### Calculated defect formation energy, maximum gap near the Fermi level and outward shift of the neighbours of point defects in crystals that contain indium

Each row is one of 9 point defects in crystals that contain indium. The columns give the defect formation energy, maximum gap near the Fermi level and outward shift of the neighbours. These were calculated in VASP 6.6.1 with PBE+D3(BJ).

\begin{tabular}{lrrrrr}
\hline
crystal & crystal structure & defect & defect formation energy (eV) & max. gap near the Fermi level (eV) & mean outward shift of neighbours (Å) \\
\hline
InSe & P-6m2 & Se vacancy (site 2 of 2), cell of 31 atoms & 2.3 & 0.33 & -0.27 \\
GaIn3Se2S2 & R3m & S vacancy (site 2 of 2), cell of 31 atoms & 2.5 & 0.47 & -0.23 \\
ZnIn2S4 & R3m & Zn vacancy, cell of 27 atoms & 3.9 & 0.26 & 0.14 \\
Ga3InSe3S & P3m1 & Ga-on-In antisite, cell of 32 atoms & -0.3 & 0.73 & -0.14 \\
GaIn3Se4 & P3m1 & In vacancy (site 1 of 3), cell of 31 atoms & 2.5 & 0.23 & -0.77 \\
GaInSe2 & P-6m2 & Se vacancy (next to 3 In), cell of 31 atoms & 2.0 & 0.34 & -0.28 \\
GaInS2 & R3m & Ga vacancy, cell of 27 atoms & 2.4 & 1.14 & -0.54 \\
InSb3Se6 & R3m & Se vacancy (site 6 of 6), cell of 29 atoms & 1.8 & 0.34 & -0.08 \\
In4Se3S & P3m1 & Se-on-S antisite, cell of 32 atoms & 0.2 & 0.45 & 0.04 \\
\hline
\end{tabular}

The outward shift of the neighbours is largest for the Zn vacancy in ZnIn2S4 (0.14 Å) and smallest for the In vacancy in GaIn3Se4 (-0.77 Å). No clear tendency connects the defect formation energy with the outward shift of the neighbours in these crystals. Among the crystals, 5 contain gallium. On average, their outward shift of the neighbours is -0.39 Å. The remaining crystals average -0.04 Å. All defects are neutral. Atoms are exchanged with the pure elements.